Distance to the site's neighbours, density of states near the Fermi level and substitution energy for silicon-doped crystals that contain platinum

The table lists the distance to the site's neighbours, density of states near the Fermi level and substitution energy of 6 silicon-doped crystals that contain platinum, calculated with PBEsol in VASP.

| crystal | crystal structure | defect | mean distance to neighbours (Å) | DOS within 0.4 eV of the Fermi level (states/eV per atom) | substitution energy (eV) |
|---|---|---|---|---|---|
| Al4CuPt3 | R3 | Si-doped, cell of 32 atoms | 2.543 | 0.25 | 1.046 |
| PtBiSb | R3 | Si-doped, cell of 24 atoms | 2.537 | 0.31 | 0.348 |
| Ga3Pt5 | Cmmm | Si-doped, cell of 32 atoms | 2.742 | 0.32 | 0.342 |
| Al4CuPt | R-3m | Si-doped, cell of 24 atoms | 2.719 | 0.33 | 0.238 |
| Zn2AuPtGe2 | R3m | Si-doped, cell of 24 atoms | 2.787 | 0.37 | -0.100 |
| Al2Pt | antifluorite | Si-doped, cell of 24 atoms | 2.493 | 0.38 | 0.293 |

The highest substitution energy belongs to Si-doped Al4CuPt3 (1.046 eV), the lowest substitution energy to Si-doped Zn2AuPtGe2 (-0.100 eV). Crystals with a higher density of states near the Fermi level mostly have a lower substitution energy. Si-doped Al2Pt is an exception: its density of states near the Fermi level is higher than that of Si-doped Al4CuPt (0.38 states/eV per atom against 0.33 states/eV per atom), yet its substitution energy is higher (0.293 eV against 0.238 eV). Each defect is neutral, and its energy is for exchange of atoms with the pure elements.